## Computed values of effective hole mass and volume per atom for crystals of three elements

My calculations with LDA in Quantum ESPRESSO 7.5 gave the effective hole mass and volume per atom of the 14 crystals of three elements shown in the table.

| crystal | structure | hole mass (mₑ) | volume per atom (Å³) |
|---|---|---|---|
| PNO | I2_12_12_1 | 2.0 | 12.24 |
| TiPbO4 | Cmmm | 1.7 | 11.83 |
| NaInSe2 | R-3m | 0.6 | 22.85 |
| PbTiO3 | cubic perovskite | 0.4 | 11.70 |
| Li2Zn3Te4 | P-43m | 0.2 | 24.92 |
| Zn8SeS7 | P3m1 | 0.4 | 18.91 |
| AlB3N4 | P-6m2 | 1.2 | 10.44 |
| AlIn3O6 | R3 | 2.4 | 11.17 |
| Sc2InN3 | I4/mmm | 0.5 | 11.34 |
| Na2Zn3Te4 | P-43m | 0.2 | 28.30 |
| CsLiO | P6_3/mmc | 0.8 | 16.11 |
| Sr4TeS3 | Pm-3m | 0.4 | 28.20 |
| GaAlP2 | Pmc2_1 | 0.3 | 19.83 |
| InAlSb2 | P-4m2 | 0.1 | 30.77 |

In general I found that a larger effective hole mass goes together with a smaller volume per atom, but not in every case. For PNO and Sc2InN3, the relation is reversed. The effective hole mass of PNO is larger (2.0 mₑ against 0.5 mₑ), but its volume per atom is larger (12.24 Å³ against 11.34 Å³). The mean effective hole mass is 1.5 mₑ among the 5 crystals that contain oxygen and 0.4 mₑ among those that do not. Of all the crystals in the table, AlIn3O6 has the largest effective hole mass (2.4 mₑ) and InAlSb2 the smallest (0.1 mₑ).